**Crystals that contain silicon: minimum direct gap and effective hole mass**

Using r2SCAN+rVV10 in VASP 6.6.1, minimum direct gap and effective hole mass were calculated for 10 crystals that contain silicon, and the table gives the results. All structures come from an earlier relaxation with r2SCAN, a different method. Only the formula is needed for the mean atomic mass, so this column is not a calculated result.

| crystal | structure | minimum direct gap (eV) | mean atomic mass (u) | hole mass (mₑ) |
|---|---|---|---|---|
| Y2Si2Se7 | C2/m | 1.4 | 71.5 | 0.6 |
| Si2Ge3Sn | Cc | 0.8 | 65.5 | 0.1 |
| Y12SiO20 | I23 | 3.4 | 42.9 | 1.7 |
| HfSi2GeO8 | P3m1 | 4.6 | 36.3 | 2.0 |
| SnSiO4 | I4_1md | 3.2 | 35.1 | 1.4 |
| ZnSiN2 | Pna2_1 | 4.2 | 30.4 | 1.2 |
| ZrSi2GeO8 | P3m1 | 4.7 | 29.0 | 2.0 |
| ZrSi3C4 | P3m1 | 1.4 | 27.9 | 2.1 |
| TiSi2GeO8 | P3m1 | 5.1 | 25.4 | 1.9 |
| SiO2 | rutile | 6.5 | 20.0 | 1.2 |

Crystals with a higher mean atomic mass mostly have a smaller minimum direct gap, though not without exceptions. HfSi2GeO8 runs against this: its mean atomic mass is higher than that of ZrSi3C4 (36.3 u against 27.9 u), yet its minimum direct gap, 4.6 eV, is larger than the 1.4 eV of ZrSi3C4.